# Table of formation energy, density of states near the Fermi level and lattice parameter a for crystals of space group Pm-3m that contain carbon

Each row holds one of 9 crystals of space group Pm-3m that contain carbon. The columns give the formation energy, density of states near the Fermi level and lattice parameter a, calculated with LDA in SIESTA 5.4.2.

| crystal | formation energy (eV/atom) | DOS within 0.2 eV of the Fermi level (states/eV per atom) | a (Å) |
|---|---|---|---|
| Mn3GaC | -0.14 | 0.786 | 3.737 |
| Hf3AlC | -0.54 | 0.452 | 4.384 |
| Sc3AlC | -0.66 | 0.272 | 4.432 |
| Ti3AlC | -0.67 | 0.564 | 4.115 |
| TaNb3C4 | -0.67 | 0.337 | 4.426 |
| Hf3TaC4 | -1.02 | 0.180 | 4.524 |
| Ti4C3N | -1.39 | 0.218 | 4.247 |
| HfTa3CN3 | -1.56 | 0.376 | 4.397 |
| Zr3HfCN3 | -2.09 | 0.274 | 4.548 |

As a rule, a higher density of states near the Fermi level comes with a smaller lattice parameter a. The trend is clear but not strict. TaNb3C4 and Ti4C3N form an exception. The density of states near the Fermi level of TaNb3C4 is 0.337 states/eV per atom, against 0.218 states/eV per atom for Ti4C3N. The lattice parameter a of TaNb3C4 is 4.426 Å, which is larger than the 4.247 Å of Ti4C3N. The largest lattice parameter a in the table belongs to Zr3HfCN3, at 4.548 Å. The smallest belongs to Mn3GaC, at 3.737 Å. The 4 crystals that contain hafnium have a mean lattice parameter a of 4.463 Å. The other crystals have a mean of 4.191 Å.